Work function and density of states near the Fermi level for a set of films with (311) faces

For 10 films with (311) faces, the work function and density of states near the Fermi level were calculated with PBEsol, using VASP, and the results are collected in the following table.

```
crystal          crystal structure                     film  work function (eV)  DOS within 0.2 eV of the Fermi level (states/eV per atom)
Cu2Pd7(311)                      –  10 Å, Cu at the surface                 4.9                                                        1.7
Al2Pt(311)            antifluorite                   10.7 Å                 4.4                                                        0.5
LaH2(311)                 fluorite                   10.1 Å                 2.5                                                        0.4
Rh(311)                          –  11 Å, Rh at the surface                 5.0                                                        1.5
Al(311)                          –  11 Å, Al at the surface                 4.3                                                        0.4
Ni9Si16Ge2(311)                  –  15 Å, Ge at the surface                 4.7                                                        0.2
FeNi3(311)              Cu3Au type                    5.3 Å                 4.6                                                        1.1
CuAu3(311)              Cu3Au type                    7.2 Å                 5.0                                                        0.3
Ni9Si16Sn2(311)                  –  15 Å, Sn at the surface                 4.4                                                        0.2
NiSi2(311)                       –  15 Å, Si at the surface                 4.9                                                        0.2
```

Comparing the work function with the density of states near the Fermi level across the table reveals no consistent pattern.